### A look at bulk modulus, Poisson's ratio and elastic constant C13 in crystals that contain tantalum

The table below gathers 17 crystals that contain tantalum and gives their bulk modulus, Poisson's ratio and elastic constant C13, all calculated with SevenNet-0 in SevenNet.

| crystal | bulk modulus (GPa) | Poisson's ratio | C13 (GPa) |
|---|---|---|---|
| Li2TaNbSe6 (R3) | 33.85 | 0.41 | 23 |
| TaSn2BiO6 (R-3) | 74.29 | 0.35 | 48 |
| Sr2ScTaO6 (P4/mmm) | 149.49 | 0.27 | 75 |
| Ba2ZrTaO6 (P4/mmm) | 155.22 | 0.29 | 89 |
| TaCo2Ag (P4/mmm) | 169.56 | 0.38 | 166 |
| YTaO4 (I4_1md) | 170.54 | 0.34 | 120 |
| TaNbCo2 (P4/mmm) | 172.99 | 0.45 | 156 |
| TaAl (P4/mmm) | 184.30 | 0.41 | 173 |
| Li2TaPO6 (R-3) | 195.96 | 0.26 | 151 |
| TaWMoP3 (R3) | 216.21 | 0.36 | 208 |
| TiTaCo3Ru3 (P-4m2) | 216.53 | 0.42 | 193 |
| Ta2Co (I4/mcm) | 232.57 | 0.42 | 202 |
| Ta2WCN2 (P3m1) | 251.85 | 0.31 | 156 |
| TiTaC2 (P4/mmm) | 280.54 | 0.30 | 125 |
| Ta2NbN3 (P3) | 291.52 | 0.37 | 235 |
| HfTa2Nb2C5 (R3m) | 292.40 | 0.30 | 229 |
| TaWMoN3 (R3) | 317.25 | 0.37 | 216 |

Li2TaNbSe6 has the lowest elastic constant C13 in the table (23 GPa), and Ta2NbN3 the highest (235 GPa). Broadly speaking, a higher elastic constant C13 goes hand in hand with a higher bulk modulus in this table. The trend does not always hold. TaAl has a higher elastic constant C13 than TiTaC2 (173 GPa against 125 GPa), yet its bulk modulus is lower: 184.30 GPa compared with 280.54 GPa. Averaged over the 5 crystals that contain oxygen, the elastic constant C13 comes to 97 GPa. The remaining crystals average 174 GPa.